**Calculation results for crystals that contain vanadium, maximum atomic spin moments**

This table holds calculated maximum atomic spin moments for 11 crystals that contain vanadium. The method was HSE06, run in the unnamed plane-wave code. The structures used here come from an earlier relaxation with PBEsol. Unlike the other columns, the mean atomic mass is fixed by the formula. It was not calculated.

| crystal | structure | mean atomic mass (u) | max. spin moment of an atom (μB) |
|---|---|---|---|
| HfTi2VO8 | Cmm2 | 38 | 0.81 |
| Sr2VO4 | I4/mmm | 41 | 0.81 |
| VNiSi | half-Heusler | 46 | 0.97 |
| VNiBiO6 | Cc | 46 | 0.99 |
| HfVO4 | P2_1/c | 49 | 0.81 |
| HfVS4 | P2_1/m | 60 | 1.22 |
| Cs4V2S5 | Cm | 72 | 1.59 |
| Hf3VN4 | Cmmm | 80 | 1.85 |
| HfVSe4 | P2_1/c | 91 | 1.66 |
| VAg4 | C2/m | 96 | 2.70 |
| VAu4 | C2/m | 168 | 2.50 |

4 crystals in the table contain oxygen. Their mean maximum atomic spin moment is 0.85 μB. The others average 1.78 μB. Where the maximum atomic spin moment is larger, the mean atomic mass is mostly higher too. VNiSi and HfVO4 break the tendency. With 0.97 μB, the maximum atomic spin moment of VNiSi is larger than the 0.81 μB of HfVO4. Its mean atomic mass, 46 u, is lower than the 49 u of HfVO4.